This table gives calculated values of mean nearest-neighbour distance and band gap for 9 crystals that contain zinc. The calculations were done with rev-vdW-DF2 in VASP 6.6.1.

```
crystal             mean nearest-neighbour distance (Å)  band gap (eV)
Zn3SeC (R32)                                      2.161            1.0
Zn3Sn5O8 (P4mm)                                   2.148            0.0
Zn4SnTe4Se (R3m)                                  2.848            0.0
ZnPbTe2 (Pmn2_1)                                  2.734            0.6
Li2MgZnF6 (P4/mmm)                                2.116            3.5
HfZnGe2O5 (P3m1)                                  2.025            0.2
Zn2SnTeSe2 (P3m1)                                 2.605            0.3
CdZnS2 (P-3m1)                                    2.442            1.2
ZnGe2SnO4 (I4mm)                                  2.071            0.8
```

If you compare the mean nearest-neighbour distance with the band gap, you will not find any clear pattern here. Averaged over the 4 crystals that contain tin, the band gap is 0.3 eV, compared with 1.3 eV for the remaining crystals. Compare Zn3Sn5O8 with Li2MgZnF6. Their mean nearest-neighbour distance is almost identical, at 2.148 Å and 2.116 Å, yet the band gap is 0.0 eV for Zn3Sn5O8 and 3.5 eV for Li2MgZnF6.